**Worked example: maximum atomic spin moment and formation energy of crystals that contain cobalt**

We start from a table of 11 crystals that contain cobalt. For each one it gives the maximum atomic spin moment and formation energy, as calculated with PBE in GPAW 26.7.0.

| crystal | max. spin moment of an atom (μB) | formation energy (eV/atom) |
|---|---|---|
| MnCoF4 (Cmm2) | 4.44 | −1.989 |
| Fe2Co3Ag3 (Pmmm) | 2.91 | 0.345 |
| TiFeCoNi (P4mm) | 2.14 | −0.176 |
| Co7Cu (P4/mmm) | 1.73 | 0.056 |
| CoNiCu (I4mm) | 1.71 | 0.065 |
| Co7W (Pmm2) | 1.71 | 0.059 |
| AlCo3 (Immm) | 1.60 | −0.199 |
| Nb2Co3Ag (R-3m) | 1.36 | 0.168 |
| ZrCo2H4 (I4_1/a) | 1.15 | −0.208 |
| TiNb3Co8 (P-4m2) | 0.35 | −0.201 |
| Co8SiGe3 (P-6m2) | 0.05 | −0.139 |

For this set, the maximum atomic spin moment and the formation energy appear to be unrelated. In this set, no crystal has a maximum atomic spin moment above that of MnCoF4 (4.44 μB), and none has one below that of Co8SiGe3 (0.05 μB).